The following table gives calculated values for 20 crystals that contain phosphorus: the formation energy, band gap and mean nearest-neighbour distance, obtained with PBEsol in Quantum ESPRESSO.

| crystal | structure | formation energy (eV/atom) | band gap (eV) | mean nearest-neighbour distance (Å) |
|---|---|---|---|---|
| Al2InBP4 | P3m1 | −0.18 | 0.000 | 2.249 |
| In5SbAs2P2 | I-4m2 | −0.15 | 0.000 | 2.613 |
| Ni6As2P | P-6 | −0.33 | 0.000 | 2.269 |
| ZrP2 | P6/mmm | −0.48 | 0.000 | 2.521 |
| B2PN | R-3m | 0.84 | 0.000 | 1.914 |
| Y2PBrCl2 | Pmmm | −1.73 | 0.000 | 2.707 |
| AlGaPt10P2 | Pmmm | −0.57 | 0.000 | 2.514 |
| KSrNbPO6 | F-43m | −2.38 | 0.000 | 1.947 |
| In5As4P | I-4m2 | −0.19 | 0.000 | 2.612 |
| NiP3 | Im-3 | −0.40 | 0.000 | 2.240 |
| AuPO2 | R-3m | −0.34 | 0.000 | 2.073 |
| Ga6Cu2AsP3Te4 | Fmm2 | −0.27 | 0.224 | 2.440 |
| ZnSnP2 | P-4m2 | −0.18 | 0.490 | 2.397 |
| Mg3Zn3P4 | P-43m | −0.25 | 0.772 | 2.481 |
| AlGa4As3P2 | R3m | −0.37 | 0.870 | 2.394 |
| Al2Ga2As3P | Cm | −0.39 | 0.986 | 2.409 |
| B4AsP3 | I-42m | −0.33 | 1.081 | 1.969 |
| AlGaAsP | Pm | −0.42 | 1.114 | 2.392 |
| LiZnP | half-Heusler | −0.55 | 1.144 | 2.453 |
| P2S5 | Fdd2 | −0.08 | 1.435 | 2.001 |

In this table, the formation energy and the mean nearest-neighbour distance show no clear relation to each other. The 3 crystals that contain boron have a mean formation energy of 0.11 eV/atom. For the others, the mean is −0.53 eV/atom.